For 13 films that contain zirconium, the minimum direct gap, ionisation energy and electron affinity given in the table were obtained from PBE0@PBE calculations performed with GPAW. Structural relaxation preceded these calculations and was done with PBEsol.

```
crystal         crystal structure                     film  minimum direct gap (eV)  ionisation energy (eV)  electron affinity (eV)
ZrGeSO3(001)                    –   10 Å, S at the surface                    3.534                     7.0                   3.912
ZrSiO4(110)              I4_1/amd                    9.4 Å                    7.161                     9.5                   2.336
BaSrZr2O6(100)              I-42m                    5.8 Å                    5.918                     6.6                   0.828
ZrGeO4(001)                I4_1/a                    5.3 Å                    6.601                     9.1                   2.722
ZrHfO4(010)                    Pc                   10.5 Å                    6.561                     8.8                   2.262
Zr3S2O4(100)                    –    8 Å, S at the surface                    3.868                     7.5                   4.307
Ca2ZrSnS6(010)             P2_1/c                   14.0 Å                    2.542                     7.0                   4.581
Zr3Se2O4(100)                   –   8 Å, Se at the surface                    4.064                     7.3                   3.540
Zr4HfO10(101)                I4/m                    8.5 Å                    6.687                     7.9                   1.401
ZrS2(010)                  P2_1/c                   12.7 Å                    2.732                     5.0                   2.566
ZrO2(001)                    Pnma                   12.9 Å                    6.044                     9.2                   3.228
ZrGeSeO3(001)                   –  10 Å, Se at the surface                    2.489                     5.6                   3.554
ZrSiC2(11-20)              P6_3mc                    8.2 Å                    2.429                     4.4                   2.053
```

Across the table, the ionisation energy generally follows the minimum direct gap: where the minimum direct gap is larger, the ionisation energy is usually higher too. For Zr4HfO10(101) and ZrO2(001) the tendency does not hold. With 6.687 eV, the minimum direct gap of Zr4HfO10(101) is larger than the 6.044 eV of ZrO2(001), yet its ionisation energy, 7.9 eV, is lower than 9.2 eV. Averaged over the 10 crystals that contain oxygen, the minimum direct gap is 5.293 eV, compared with 2.568 eV for the others.